Crystals that contain germanium compared by mean nearest-neighbour distance and formation energy

For 10 crystals that contain germanium, we calculated mean nearest-neighbour distance and formation energy with PBEsol, using SIESTA. The results are given in the following table. Unlike the other columns, the mean atomic mass is taken from the formula and not from the calculations.

| crystal | structure | mean nearest-neighbour distance (Å) | formation energy (eV/atom) | mean atomic mass (u) |
|---|---|---|---|---|
| Ge2Bi2Te5 | Cm | 2.897 | −0.10 | 133.47 |
| Ge3SnTe4 | C2/m | 2.976 | −0.17 | 105.88 |
| Pd2SiGe | Pmc2_1 | 2.467 | −0.53 | 78.39 |
| LaAlGe | I4_1md | 2.733 | −0.73 | 79.51 |
| SiGeSn2O8 | I-4 | 1.804 | −1.83 | 38.84 |
| Co4SiGe | Pmn2_1 | 2.320 | −0.34 | 56.07 |
| Ni4Si3Ge3 | P-6m2 | 2.358 | −0.30 | 53.69 |
| PtGeTeSe | P4/mmm | 2.769 | −0.08 | 118.57 |
| SrLi2GeS4 | I-42m | 2.399 | −1.42 | 37.80 |
| LaFe2Ge2 | I4/mmm | 2.510 | −0.45 | 79.17 |

The largest mean nearest-neighbour distance in the table belongs to Ge3SnTe4, at 2.976 Å, and the smallest to SiGeSn2O8, at 1.804 Å. When the crystals are compared pairwise, the one with the higher mean atomic mass mostly has the larger mean nearest-neighbour distance too. Not every pair follows the rule. For Co4SiGe the mean atomic mass is 56.07 u and for SrLi2GeS4 it is 37.80 u, yet the mean nearest-neighbour distance of Co4SiGe (2.320 Å) is smaller than that of SrLi2GeS4 (2.399 Å).